### Point defects in crystals that contain selenium: change in volume per atom and distance to the site's neighbours

For 8 point defects in crystals that contain selenium, the table gives the change in volume per atom and distance to the site's neighbours as PBE+D3(BJ) calculations in VASP 6.6.1 yield them.

```
crystal	crystal structure	defect	change in volume (%)	mean distance to neighbours (Å)
Bi2Te2Se	P2/m	12.5% I	1.42	3.3334
HfSnSe2S2	P3m1	25% Sb	1.23	3.0352
Sn4Te2Se5S	P3m1	25% Bi	-0.18	2.9958
Mo2Te2SeS	P3m1	25% Sb	-0.97	2.8428
BiSb3Se6	R3m	16.7% P	-4.79	2.7110
Sb2Se3	Pnma	12.5% Ti	-5.37	2.6925
PtSnSe2S2	Pm	Ga-doped, cell of 24 atoms	-3.97	2.5449
Sn2SeS3	P3m1	Ga-doped, cell of 36 atoms	-2.93	2.5013
```

As a rule, the crystals with the larger distance to the site's neighbours also show the larger change in volume per atom. One exception involves BiSb3Se6 with 16.7% P and Ga-doped Sn2SeS3. Although BiSb3Se6 with 16.7% P has the larger distance to the site's neighbours, with 2.7110 Å against 2.5013 Å, its change in volume per atom of -4.79 % is smaller than that of Ga-doped Sn2SeS3, -2.93 %. Of all entries, Bi2Te2Se with 12.5% I shows the largest distance to the site's neighbours (3.3334 Å), while Ga-doped Sn2SeS3 shows the smallest (2.5013 Å). The 3 crystals that contain tellurium have a mean distance to the site's neighbours of 3.0573 Å, the others one of 2.6970 Å.